### On the shear modulus, elastic constant C12 and band gap of crystals that contain lutetium

For 14 crystals that contain lutetium, the shear modulus, elastic constant C12 and band gap were computed with the unnamed plane-wave code using PBEsol. The values are collected in the table below.

<table>
<tr><th>crystal</th><th>shear modulus (GPa)</th><th>C12 (GPa)</th><th>band gap (eV)</th></tr>
<tr><td>LuTaN2 (P6_3/mmc)</td><td>195</td><td>153.0</td><td>0.00</td></tr>
<tr><td>LuAl2GaO6 (R3)</td><td>93</td><td>174.9</td><td>4.15</td></tr>
<tr><td>LuRu3Si2 (P6/mmm)</td><td>88</td><td>132.9</td><td>0.00</td></tr>
<tr><td>Lu2ScAlO6 (P-6m2)</td><td>80</td><td>138.2</td><td>2.88</td></tr>
<tr><td>Lu6AlGaO12 (R-3)</td><td>73</td><td>107.8</td><td>3.92</td></tr>
<tr><td>LuGaO3 (R3)</td><td>67</td><td>121.6</td><td>3.09</td></tr>
<tr><td>LuS (rock salt)</td><td>51</td><td>23.4</td><td>0.00</td></tr>
<tr><td>LuAu2 (I4/mmm)</td><td>49</td><td>114.0</td><td>0.00</td></tr>
<tr><td>Lu4Zn2CuIr (R-3m)</td><td>46</td><td>66.3</td><td>0.00</td></tr>
<tr><td>LuAu (CsCl type)</td><td>42</td><td>84.2</td><td>0.00</td></tr>
<tr><td>LuYCu2 (Heusler)</td><td>41</td><td>57.9</td><td>0.00</td></tr>
<tr><td>CsLuS2 (R-3m)</td><td>30</td><td>23.0</td><td>1.85</td></tr>
<tr><td>LaLu (WC type)</td><td>17</td><td>19.8</td><td>0.00</td></tr>
<tr><td>RbLuAsI (R3m)</td><td>16</td><td>18.8</td><td>1.93</td></tr>
</table>

No crystal in the table exceeds LuAl2GaO6 in elastic constant C12 (174.9 GPa), and none falls below RbLuAsI (18.8 GPa). Where the shear modulus is higher, the elastic constant C12 is usually higher too. A comparison of LuS with LuAu runs the other way. With 51 GPa against 42 GPa, the shear modulus of LuS is higher, while its elastic constant C12, 23.4 GPa against 84.2 GPa, is lower. Not all of these crystals need exist outside of calculation. Results of this kind leave open whether they can be made.